### Computed defect formation energy and outward shift of the neighbours for nitrogen vacancies

Below are PET-OMat-S values of defect formation energy and outward shift of the neighbours for 6 nitrogen vacancies, all calculated with UPET 0.3.1.

| crystal | crystal structure | defect | defect formation energy (eV) | mean outward shift of neighbours (Å) |
|---|---|---|---|---|
| Al3Ga2InN6 | Cm | N vacancy (site 6 of 6), cell of 35 atoms | 3.29 | 0.001 |
| Al5GaN6 | P3m1 | N vacancy (site 1 of 6), cell of 47 atoms | 4.39 | 0.009 |
| Al2GaIn3N6 | P3m1 | N vacancy (next to 1 Ga and 3 In), cell of 35 atoms | 0.95 | -0.074 |
| Ge3N4 | P6_3/m | N vacancy (site 1 of 2), cell of 27 atoms | 2.19 | -0.065 |
| Zr3CN2 | P-3m1 | N vacancy, cell of 23 atoms | 3.35 | 0.056 |
| Sc2AlInN4 | P3m1 | N vacancy (next to 1 Al and 3 Sc), cell of 31 atoms | 3.41 | -0.025 |

In most cases, the larger the outward shift of the neighbours, the higher the defect formation energy. The trend does not hold for the N vacancy in Al3Ga2InN6 and the N vacancy in Sc2AlInN4, among others: the N vacancy in Al3Ga2InN6 has the larger outward shift of the neighbours of the two (0.001 Å against -0.025 Å) but a lower defect formation energy (3.29 eV against 3.41 eV). Of all entries, the N vacancy in Zr3CN2 has the largest outward shift of the neighbours, at 0.056 Å, and the N vacancy in Al2GaIn3N6 the smallest outward shift of the neighbours, at -0.074 Å.